The densities of states near the Fermi level of crystals that contain phosphorus

Calculations with LDA in GPAW give the densities of states near the Fermi level of the 12 crystals that contain phosphorus listed below. The crystal structures had been relaxed with PBEsol before these calculations. The column of mean atomic masses is derived from the formulas rather than computed.

<table>
<tr><th>crystal</th><th>mean atomic mass (u)</th><th>DOS within 0.2 eV of the Fermi level (states/eV per atom)</th></tr>
<tr><td>Ga3SbAsP (P3m1)</td><td>73</td><td>0.03</td></tr>
<tr><td>AlInSbP (R3m)</td><td>74</td><td>0.08</td></tr>
<tr><td>HfPtSiP (P4/nmm)</td><td>108</td><td>0.43</td></tr>
<tr><td>MoP4 (C2/c)</td><td>44</td><td>0.09</td></tr>
<tr><td>ZrPtSiP (P4/nmm)</td><td>86</td><td>0.43</td></tr>
<tr><td>SbP3 (Pm)</td><td>54</td><td>0.21</td></tr>
<tr><td>Co2Ni2As3P (Pmm2)</td><td>61</td><td>0.62</td></tr>
<tr><td>TiCrP (P-62m)</td><td>44</td><td>0.53</td></tr>
<tr><td>Ta2AsP (Imm2)</td><td>117</td><td>0.14</td></tr>
<tr><td>Ta3Nb2P5 (Cm)</td><td>88</td><td>0.17</td></tr>
<tr><td>NbPtSiP (P4/nmm)</td><td>87</td><td>0.39</td></tr>
<tr><td>Bi2Sb2P3I3 (Cm)</td><td>114</td><td>0.31</td></tr>
</table>

In this table, the density of states near the Fermi level and the mean atomic mass show no clear relation. A mean density of states near the Fermi level of 0.16 states/eV per atom holds for the 4 crystals that contain antimony, against 0.35 states/eV per atom for the rest. The highest density of states near the Fermi level belongs to Co2Ni2As3P (0.62 states/eV per atom), the lowest density of states near the Fermi level to Ga3SbAsP (0.03 states/eV per atom).